Each row of the table is one of 10 films with (111) faces. The columns hold maximum atomic spin moment and density of states near the Fermi level. These were obtained from calculations with WC in FLEUR MaX-R8.1. The structures used here come from a prior relaxation with PBEsol.

```
crystal       crystal structure                     film  max. spin moment of an atom (μB)  DOS within 0.2 eV of the Fermi level (states/eV per atom)
GaNi3(111)           Cu3Au type                    6.1 Å                              0.34                                                       1.06
ZrTi(111)                     –  10 Å, Ti at the surface                              0.71                                                       1.63
Ni(111)                     fcc                    6.0 Å                              0.76                                                       1.81
VNi2Si3(111)                  –   12 Å, V at the surface                              1.22                                                       0.60
Mo3S2O4(111)                  –    8 Å, S at the surface                              1.23                                                       0.66
FeCo(111)                     –   8 Å, Co at the surface                              1.48                                                       1.57
Co(111)                     fcc                    6.0 Å                              1.73                                                       1.28
Fe(111)                     bcc                    8.9 Å                              2.63                                                       1.27
Fe3Pt(111)           Cu3Au type                    6.4 Å                              2.81                                                       1.30
FeNi3(111)           Cu3Au type                    8.1 Å                              2.89                                                       0.83
```

No clear tendency links the density of states near the Fermi level to the maximum atomic spin moment in these data. The largest maximum atomic spin moment in the table is that of FeNi3(111), 2.89 μB. The smallest is that of GaNi3(111), 0.34 μB. Co(111) and Fe3Pt(111) have nearly the same density of states near the Fermi level, 1.28 states/eV per atom and 1.30 states/eV per atom. Their maximum atomic spin moment differs clearly, with 1.73 μB for Co(111) and 2.81 μB for Fe3Pt(111). Averaged over the 4 crystals that contain iron, the maximum atomic spin moment is 2.45 μB. Averaged over the others, it is 1.00 μB.